For 7 crystals that contain niobium, the minimum direct gaps were calculated with AM05 in VASP 6.6.1. The values are given below. Prior to these calculations, all structures had been relaxed with PBE. The column of mean atomic mass was obtained from the formula alone.

| crystal | structure | mean atomic mass (u) | minimum direct gap (eV) |
|---|---|---|---|
| LiNb2HO6 | R3 | 28.98 | 3.2 |
| TaNbSe5 | Cm | 95.53 | 0.7 |
| Lu4NbAlO10 | Cc | 61.23 | 3.6 |
| Nb2O5 | I4/mmm | 37.97 | 1.0 |
| YNbSi2O8 | I-4 | 30.50 | 2.7 |
| TaNbO5 | Cm | 50.55 | 2.9 |
| Na2TaNbO6 | R3 | 41.58 | 4.2 |

Minimum direct gap: maximum for Na2TaNbO6 (4.2 eV), minimum for TaNbSe5 (0.7 eV). In this set, the minimum direct gap and the mean atomic mass appear unrelated.